This table gives density and volume per atom for 19 crystals of three elements. The values are not measured. They were calculated with Stillinger-Weber, using LAMMPS.

| crystal | density (g/cm³) | volume per atom (Å³) |
|---|---|---|
| CdHgS2 (Cm) | 6.3 | 24.983 |
| Cd4Te3Se (P3m1) | 5.9 | 32.329 |
| Cd5TeS4 (I-4m2) | 5.1 | 26.463 |
| Zn2Cd5S7 (R3m) | 4.7 | 23.239 |
| Cd5Te3Se2 (I-4m2) | 5.8 | 31.367 |
| ZnCdTe2 (P6_3mc) | 5.8 | 31.014 |
| Cd4SeS3 (R3m) | 5.1 | 25.525 |
| Zn4Se3S (Pm) | 5.0 | 22.075 |
| Cd3Te2S (I-4m2) | 5.6 | 30.728 |
| HgCdTe2 (Pmn2_1) | 7.0 | 33.840 |
| ZnCd7S8 (Cm) | 4.8 | 24.156 |
| Cd6Se5S (P31m) | 5.6 | 27.190 |
| Zn5HgSe6 (Pm) | 5.9 | 23.588 |
| Cd3Se2S (Cc) | 5.5 | 26.701 |
| ZnCd3Se4 (Cm) | 5.7 | 26.383 |
| ZnCd4S5 (Cm) | 4.7 | 23.741 |
| Hg4TeS3 (I-42m) | 7.9 | 27.039 |
| Zn3HgTe4 (P3m1) | 6.4 | 29.620 |
| Zn3SeS2 (I-4m2) | 4.5 | 20.898 |

HgCdTe2 has the largest volume per atom, 33.840 Å³. Zn3SeS2 has the smallest, 20.898 Å³. The table shows a tendency for the density to increase with the volume per atom. Some crystals do not fit this tendency.

The tendency does not hold for Cd3Te2S and CdHgS2. For Cd3Te2S, the volume per atom is 30.728 Å³ and the density is 5.6 g/cm³. For CdHgS2, they are 24.983 Å³ and 6.3 g/cm³. So Cd3Te2S has the larger volume per atom but the lower density. Mean atomic mass in u, divided by volume per atom in Å³, and multiplied by 1.6605, gives the density in g/cm³. This is all that density depends on. Cd6Se5S and Hg4TeS3 have nearly the same volume per atom (27.190 Å³ and 27.039 Å³), but clearly different densities (5.6 g/cm³ and 7.9 g/cm³). The mean volume per atom is 30.300 Å³ for the 8 crystals that contain tellurium and 24.407 Å³ for the crystals that do not.